## Band gap, ionisation energy and electron affinity for films that contain antimony

Calculated values of band gap, ionisation energy and electron affinity for 14 films that contain antimony follow. Method: rSCAN. Program: VASP 6.6.1. Structures: relaxed with r2SCAN before these calculations.

```
crystal             crystal structure    film  band gap (eV)  ionisation energy (eV)  electron affinity (eV)
Al4GaSb2As3(11-20)                R3m   8.3 Å            1.2                   5.334                     4.2
AlIn2Sb3(100)                   I-4m2   4.5 Å            1.3                   5.115                     3.8
Al2Ga3Sb4As(100)                 Imm2   8.6 Å            0.7                   4.960                     4.2
CaMg2Sb2(10-11)                 P-3m1  17.7 Å            1.1                   5.204                     4.1
InSb(110)                 zinc blende  13.8 Å            0.8                   4.788                     4.0
Al2GaInSb4(010)                    Cm  11.0 Å            0.8                   4.961                     4.1
NaSbO3(11-20)                     R-3  10.7 Å            2.7                   7.399                     4.7
Al2GaSb2As(010)                  Imm2  12.7 Å            0.7                   5.057                     4.3
BSbO4(100)                        I-4  12.0 Å            2.9                   6.777                     3.9
GaSb(110)                 zinc blende  13.0 Å            0.6                   4.731                     4.1
InAlSb2(11-20)                   P3m1   6.7 Å            0.7                   5.237                     4.5
KSb2(010)                        C2/m   8.4 Å            0.4                   4.052                     3.6
Al3Sb2As(010)                    Imm2  12.7 Å            0.9                   5.183                     4.2
In3SbP2(010)                     Imm2   6.4 Å            0.3                   4.790                     4.5
```

In most cases, the ionisation energy is higher where the band gap is larger. AlIn2Sb3(100) has a larger band gap than InAlSb2(11-20) (1.3 eV against 0.7 eV). Its ionisation energy is nevertheless lower: 5.115 eV against 5.237 eV. In3SbP2(010) sits at the bottom in band gap with 0.3 eV. BSbO4(100) sits at the top with 2.9 eV.